This table holds the change in volume per atom and distance to the site's neighbours of 8 point defects in crystals that contain nitrogen. All values were computed in the unnamed code at the r2SCAN level.

```
crystal,crystal structure,defect,change in volume (%),mean distance to neighbours (Å)
Sc2GaIn2N5,R3m,"S-doped, cell of 40 atoms",2.8,2.45
AlGaIn2N4,I-4,"Cd-doped, cell of 32 atoms",2.3,2.20
GaAlN2,R-3m,6.25% Ge,0.7,2.10
TaN,WC type,"C-doped, cell of 36 atoms",0.4,2.22
Zr3CN,R3c,"F-doped, cell of 30 atoms",0.2,2.40
TaNO,C2/m,"Ir-doped, cell of 36 atoms",-0.4,2.00
Zr2HfTiN4,P2/m,"Mo-doped, cell of 32 atoms",-1.1,2.29
ZrN,rock salt,"Ti-doped, cell of 32 atoms",-1.2,2.24
```

Of the crystals in the table, S-doped Sc2GaIn2N5 has the largest distance to the site's neighbours, 2.45 Å, and Ir-doped TaNO the smallest, 2.00 Å. The distances to the site's neighbours do not follow the changes in volume per atom in any clear way in these data.